### Calculated band gap, formation energy and maximum zone-centre phonon frequency without LO shift of crystals of space group P-62m

Calculated values of band gap, formation energy and maximum zone-centre phonon frequency without LO shift for 12 crystals of space group P-62m are collected in the table. All calculations used r2SCAN and were run in the unnamed plane-wave code.

| crystal | band gap (eV) | formation energy (eV/atom) | max. phonon at Γ, no LO shift (cm⁻¹) |
|---|---|---|---|
| Pd2Si | 0.0 | -0.69 | 357.56 |
| Nb6As5P | 0.0 | -0.84 | 338.45 |
| Ba2H3Se6N | 0.4 | -0.61 | 2345.19 |
| ThNa2F6 | 7.3 | -3.84 | 461.28 |
| Mo6As5P | 0.0 | -0.34 | 362.39 |
| ThCs2F6 | 7.0 | -3.87 | 440.73 |
| ThRb2F6 | 7.1 | -3.88 | 442.27 |
| CoAs6Te2 | 0.0 | 0.37 | 175.29 |
| Fe6Ge2C | 0.0 | 0.08 | 436.69 |
| Ca2H3NO6 | 3.4 | -1.69 | 3832.01 |
| ThK2F6 | 7.2 | -3.90 | 445.78 |
| Ba2H3S6N | 0.8 | -0.76 | 2636.87 |

Ordered by maximum zone-centre phonon frequency without LO shift, the crystals fall roughly into the same order of band gap. Ba2H3Se6N is an exception: its maximum zone-centre phonon frequency without LO shift is higher than that of ThCs2F6 (2345.19 cm⁻¹ against 440.73 cm⁻¹), yet its band gap is smaller (0.4 eV against 7.0 eV). The same irregularity appears for Ca2H3NO6 relative to ThNa2F6: a higher maximum zone-centre phonon frequency without LO shift of 3832.01 cm⁻¹, compared with 461.28 cm⁻¹, goes with a smaller band gap of 3.4 eV, compared with 7.3 eV. The lowest maximum zone-centre phonon frequency without LO shift, 175.29 cm⁻¹, belongs to CoAs6Te2, and the highest, 3832.01 cm⁻¹, to Ca2H3NO6. Replacing one element by its heavier group neighbours lowers the maximum zone-centre phonon frequency without LO shift at every step: ThNa2F6 461.28 cm⁻¹, ThK2F6 445.78 cm⁻¹, ThRb2F6 442.27 cm⁻¹, ThCs2F6 440.73 cm⁻¹.